Calculated band gaps of crystals that contain phosphorus

The following table gives the band gaps of 11 crystals that contain phosphorus, as calculated with HSE06@PBE in GPAW. Structural relaxation had been carried out separately, with PBEsol, prior to these calculations. The mean atomic mass required no calculation of the crystal and was obtained from the formula alone.

```
crystal     structure  mean atomic mass (u)  band gap (eV)
Cs4Si2As3P         Cm                    84           1.84
AlGa3P4          Amm2                    45           2.26
Cd2AsP3            C2                    65           1.34
AlInSbP           R3m                    74           0.73
KPH2SO3            Cm                    19           5.98
Li3PO4           Pnma                    14           7.76
Ga6AsP5         P-4m2                    54           2.10
Al2In2AsP3       Pmm2                    56           1.93
AlGa2InP4       P-4m2                    51           2.13
GaIn5P6         P-4m2                    69           1.46
LiGePO4           I-4                    25           4.15
```

On the whole, the band gap decreased as the mean atomic mass increased, so that crystals with a higher mean atomic mass mostly had a smaller band gap. This did not hold for Cs4Si2As3P and Cd2AsP3. The mean atomic mass of Cs4Si2As3P, 84 u, exceeded that of Cd2AsP3, 65 u, but the band gap of Cs4Si2As3P was larger, at 1.84 eV against 1.34 eV. A mean band gap of 5.96 eV was found for the 3 crystals that contain oxygen, and one of 1.72 eV for the rest. Of the crystals in the table, Li3PO4 had the largest band gap, at 7.76 eV, and AlInSbP the smallest, at 0.73 eV.